### Calculated distance to the site's neighbours and change in volume per atom across point defects in crystals that contain antimony

Below are calculated distance to the site's neighbours and change in volume per atom for 9 point defects in crystals that contain antimony. The calculations used PBE and ran in VASP.

| crystal | crystal structure | defect | mean distance to neighbours (Å) | change in volume (%) |
|---|---|---|---|---|
| La2Sb2TeS | P4/nmm | Br-doped, cell of 24 atoms | 3.1224 | 1.4 |
| CsK3Hg4Sb4 | P2/m | 25% In | 2.8775 | 2.0 |
| Al2Ga3Sb5 | I-4m2 | 20% Bi | 2.7565 | 2.0 |
| NbFeSb | half-Heusler | Zr-doped, cell of 24 atoms | 2.6447 | 1.1 |
| Al2GaIn3Sb3As3 | Cm | 16.7% Ge | 2.6320 | −1.0 |
| SrCuSb | P6_3/mmc | Se-doped, cell of 24 atoms | 2.6101 | −1.3 |
| Ga2In4SbAs5 | P3m1 | 20% Si | 2.5697 | −1.1 |
| GaSb | zinc blende | 6.25% Ge | 2.4998 | −1.4 |
| Al4B4Sb5As3 | P3m1 | Ge-doped, cell of 48 atoms | 2.2803 | −0.4 |

Group the crystals by whether they contain arsenic. The 3 that do have a mean change in volume per atom of −0.8 %. The others have 0.6 %. As a rule, the distance to the site's neighbours goes up with the change in volume per atom. It is a tendency, not a law. The tendency does not hold for Ge-doped Al4B4Sb5As3 and Se-doped SrCuSb. With −0.4 % against −1.3 %, Ge-doped Al4B4Sb5As3 has the larger change in volume per atom, but with 2.2803 Å against 2.6101 Å, its distance to the site's neighbours is smaller.